# Calculated defect formation energy and maximum shift of a host atom for point defects in crystals that contain oxygen

The table below lists the defect formation energy and maximum shift of a host atom of 8 point defects in crystals that contain oxygen, calculated with SevenNet-l3i5 in SevenNet.

```
crystal     crystal structure                                                               defect  defect formation energy (eV)  max. shift of a host atom (Å)
RhO2                 P4_2/mnm                                          O vacancy, cell of 23 atoms                          2.35                           0.07
YNbO4                    P2/c                                    Li interstitial, cell of 25 atoms                          0.28                           0.10
SiGe2SnO8                Cmmm                                    Li interstitial, cell of 25 atoms                         −0.39                           0.18
GeBi2O5                Cmc2_1                            O vacancy (1-fold site), cell of 31 atoms                          2.81                           0.22
ScAlO3                    R32                           O vacancy (next to 2 Al), cell of 39 atoms                          7.81                           0.22
ZrO2                     Ccce  Zr vacancy, +2% biaxial strain in the (110) plane, cell of 23 atoms                         15.74                           0.23
Hf3Ti3N4O6                 Cm                           Hf vacancy (site 1 of 3), cell of 47 atoms                         10.54                           0.28
MgAlInO4                  R3m                                         In vacancy, cell of 27 atoms                          8.00                           0.35
```

- On the whole, maximum shift of a host atom increases along with defect formation energy: where the defect formation energy is higher, the maximum shift of a host atom is usually larger too.
- An exception is found for the O vacancy in RhO2 and the Li interstitial in SiGe2SnO8: the O vacancy in RhO2 has the higher defect formation energy of the two (2.35 eV against −0.39 eV), yet its maximum shift of a host atom is smaller (0.07 Å against 0.18 Å).
- In terms of maximum shift of a host atom, the In vacancy in MgAlInO4 comes out on top with 0.35 Å, and the O vacancy in RhO2 at the bottom with 0.07 Å.

All defects are taken as neutral, with energies given relative to the pure elements as the source and sink of atoms.